This table gives calculated band gaps for 12 crystals that contain hafnium. The method is RPBE, and the program is ABINIT. All calculations start from structures that had been relaxed with PBEsol. The column of mean atomic masses is derived from the formulas rather than computed.

```
crystal             mean atomic mass (u)  band gap (eV)
HfPbSO2 (Pmm2)                        90          1.561
HfS2 (fluorite)                       81          0.000
BaHf2PbO6 (Pmm2)                      80          3.669
HfO2 (P4_2/nmc)                       70          4.884
HfO2 (fluorite)                       70          4.062
Cs4HfTiCl12 (R-3m)                    66          2.454
ZrHf2TiS8 (I-42m)                     63          0.701
Sr2ZrHfO6 (Amm2)                      54          3.756
ZrHf2TiO8 (P-42m)                     52          3.478
ZrHf2TiO8 (I-42m)                     52          3.451
Sr2HfTiO6 (P4/mbm)                    50          2.112
Sr2HfTiO6 (I4/m)                      50          2.872
```

The largest band gap belongs to HfO2 (P4_2/nmc) (4.884 eV), the smallest band gap to HfS2 (0.000 eV). Knowing the mean atomic mass of a crystal here says little about its band gap. The 3 crystals that contain sulfur have a mean band gap of 0.754 eV, the others one of 3.415 eV. For HfS2 and BaHf2PbO6, the mean atomic masses almost match at 81 u and 80 u, yet the band gaps are clearly apart, 0.000 eV against 3.669 eV.

Compared with measured band gaps, those from RPBE are usually too small.